The 10 crystals that contain oxygen in the table below were treated with RPBE in Quantum ESPRESSO, and their calculated band gaps are listed. All calculations were carried out on structures relaxed beforehand with PBE. Mean atomic masses were computed from the chemical formulae and do not depend on the calculations.

```
crystal     structure  mean atomic mass (u)  band gap (eV)
Ti3NbO8          P2/m                  30.4          0.000
Sr3Ti2NbO9     P4/mmm                  39.7          0.000
TiIrMo2O8        P2/m                  46.7          0.000
TaNbV2O10        Amm2                  38.3          1.581
HfTi3O8            Cm                  37.5          2.102
Ti2N2O         Cmc2_1                  27.9          2.126
BaZnO2         P3_121                  58.7          2.461
Si3GeO8          P3m1                  23.7          4.699
SiO2              I-4                  20.0          5.771
Al2O3            R-3c                  20.4          5.996
```

Crystals that contain titanium, of which there are 5, show a mean band gap of 0.846 eV, against 4.102 eV for the rest of the table. A higher mean atomic mass is, on the whole, accompanied by a smaller band gap. The comparison of BaZnO2 with Ti3NbO8 runs counter to this trend. Although BaZnO2 has the higher mean atomic mass of the two (58.7 u against 30.4 u), its band gap is larger (2.461 eV against 0.000 eV).